# Elastic constant C12 and formation energy across crystals that contain cadmium

This table holds elastic constant C12 and formation energy for 6 crystals that contain cadmium. The values come from PET-OMat-S calculations in UPET 0.3.1.

| crystal | structure | C12 (GPa) | formation energy (eV/atom) |
|---|---|---|---|
| CdCo2Ge | Heusler | 130 | 0.1789 |
| SrAlCdSi2 | P3m1 | 31 | -0.1183 |
| MnCdTe2 | P3m1 | 31 | -0.2841 |
| CdPbTe2 | R-3m | 31 | -0.3464 |
| Mg2BeCd2Te5 | R3m | 26 | -0.5551 |
| K4CdAsP | R3m | 9 | -0.3953 |

The elastic constant C12 is highest for CdCo2Ge (130 GPa) and lowest for K4CdAsP (9 GPa). Formation energy and elastic constant C12 mostly rise together here. Compare K4CdAsP and Mg2BeCd2Te5: the formation energy is -0.3953 eV/atom against -0.5551 eV/atom, the elastic constant C12 9 GPa against 26 GPa, so K4CdAsP combines a higher formation energy with an elastic constant C12 that is lower.